# Surface energy and net spin moment per atom of films that contain iron

The table below lists the surface energy and net spin moment per atom of 7 films that contain iron, calculated with PBE in VASP.

```
crystal        crystal structure    film  surface energy (J/m²)  net moment per atom (μB)
Fe3Ni2Pt(100)               Cmmm   7.3 Å                    2.3                       1.7
TiFeS2(10-10)              P-3m1   5.8 Å                    0.6                       0.5
FeRu2Si(110)             Heusler   6.3 Å                    2.2                       0.9
Fe2Co3(001)               I4/mmm  21.2 Å                    2.3                       2.1
Fe2NiPt3(001)               P2/m  19.8 Å                    1.8                       1.3
Fe2TeO6(001)            P4_2/mnm  13.4 Å                    0.9                       0.8
Fe3Co2Pt(010)               Cmmm  11.7 Å                    2.4                       2.1
```

Crystals with a larger net spin moment per atom generally had a higher surface energy as well. Fe2NiPt3(001) and FeRu2Si(110) went against this trend. Fe2NiPt3(001) had the larger net spin moment per atom of the two (1.3 μB against 0.9 μB), yet its surface energy was lower: 1.8 J/m² against 2.2 J/m². The mean surface energy was 2.2 J/m² among the 3 crystals that contain platinum and 1.5 J/m² among the rest.